For 9 point defects in crystals that contain nitrogen, the table gives the outward shift of the neighbours, maximum shift of a host atom and defect formation energy. These values come from calculations with PET-OMat-S, carried out in UPET 0.3.1.

```
crystal	crystal structure	defect	mean outward shift of neighbours (Å)	max. shift of a host atom (Å)	defect formation energy (eV)
Ti5SiN8	I-4	Ti vacancy (site 1 of 2), cell of 27 atoms	0.109	0.2	10.5
ScAlInN3	P3m1	Al vacancy, cell of 23 atoms	0.145	0.2	6.9
HfTi2CN2	Imm2	Ti vacancy (site 2 of 2), cell of 29 atoms	0.102	0.1	4.2
Ti2NbCN2	P3m1	Ti vacancy (next to 6 N), cell of 23 atoms	0.082	0.1	3.5
TaNb2N3	Amm2	Ta vacancy, cell of 29 atoms	0.121	0.1	2.7
WMoN2	P3m1	N vacancy (site 1 of 4), cell of 31 atoms	-0.037	0.0	1.2
Zr4HfN5	R-3m	Hf-on-Zr antisite (site 1 of 2), cell of 30 atoms	-0.041	0.0	0.0
ZrWN2	P-6m2	W vacancy, cell of 31 atoms	0.195	0.4	-1.3
Ge2SiN4	Pm	Si-on-Ge antisite (site 2 of 4), cell of 28 atoms	-0.082	0.1	-2.6
```

The largest outward shift of the neighbours in the table belongs to the W vacancy in ZrWN2, at 0.195 Å, and the smallest to the Si-on-Ge antisite in Ge2SiN4, at -0.082 Å. There is a tendency here: where the maximum shift of a host atom is larger, the outward shift of the neighbours is mostly larger as well. The tendency does not always hold. For the Si-on-Ge antisite in Ge2SiN4 the maximum shift of a host atom is 0.1 Å, for the N vacancy in WMoN2 it is 0.0 Å. The outward shift of the neighbours of the Si-on-Ge antisite in Ge2SiN4 is -0.082 Å, which is smaller than the -0.037 Å of the N vacancy in WMoN2.

Here the defects are neutral, and the energies refer to exchange of atoms with the pure elements.